Elastic constant C33, Debye temperature, Drude plasma energy and Fermi velocity across crystals of space group P-3m1

The table below lists 6 crystals of space group P-3m1 with their elastic constant C33, Debye temperature, Drude plasma energy and Fermi velocity, all calculated with PBEsol in VASP.

\begin{tabular}{lrrrr}
\hline
crystal & C33 (GPa) & elastic Debye temperature (K) & Drude plasma energy (eV) & mean Fermi velocity (×10⁵ m/s) \\
\hline
AgAuSn2 & 143 & 175.4 & 7.2 & 10.502 \\
NiAgSn2 & 147 & 258.1 & 6.5 & 8.028 \\
CuPdSn2 & 169 & 244.6 & 7.3 & 10.133 \\
Zr2BC & 287 & 587.9 & 4.9 & 5.163 \\
RhRu & 599 & 488.6 & 7.5 & 4.595 \\
TaVC2 & 651 & 636.8 & 4.3 & 3.391 \\
\hline
\end{tabular}

- The elastic constant C33 and the Fermi velocity tend to move in opposite directions in this table.
- CuPdSn2 and NiAgSn2 go against this: the elastic constant C33 of CuPdSn2 is higher (169 GPa against 147 GPa), yet its Fermi velocity is higher (10.133 ×10⁵ m/s against 8.028 ×10⁵ m/s).
- Of all entries, TaVC2 has the highest elastic constant C33 (651 GPa), while the elastic constant C33 of AgAuSn2 is lowest (143 GPa).